We calculated the volume per atom and formation energy of 9 crystals of space group P-3m1. The method was PBE, and the program was VASP. The mean atomic mass is not a calculated result. It follows directly from the chemical formula.

| crystal | volume per atom (Å³) | mean atomic mass (u) | formation energy (eV/atom) |
|---|---|---|---|
| LiTi2O3 | 9.51 | 25.11 | -2.5439 |
| TiNbN2 | 10.43 | 42.20 | -1.2282 |
| Nb8CN7 | 10.76 | 53.33 | -1.0881 |
| Ti3Al2Mo3C4 | 12.40 | 44.45 | -0.5582 |
| Ca2MgF6 | 12.78 | 24.27 | -3.7244 |
| Sr3HfTi2O9 | 12.86 | 45.41 | -3.2277 |
| Ga3Ag2 | 19.62 | 84.98 | 0.0523 |
| HgPd2Se3 | 21.91 | 108.39 | -0.3133 |
| CaMg2Bi2 | 30.80 | 101.33 | -0.5369 |

Crystals with a higher mean atomic mass tend to have a larger volume per atom. The trend is not strict. Compare TiNbN2 with Ca2MgF6. The mean atomic mass is 42.20 u for TiNbN2 and 24.27 u for Ca2MgF6. The volume per atom, however, is 10.43 Å³ for TiNbN2 and 12.78 Å³ for Ca2MgF6, so that of TiNbN2 is smaller. Of all crystals listed, CaMg2Bi2 has the largest volume per atom (30.80 Å³). LiTi2O3 has the smallest volume per atom (9.51 Å³).

Measured volumes are usually slightly smaller than those from PBE. The calculated densities are correspondingly slightly lower than measured ones.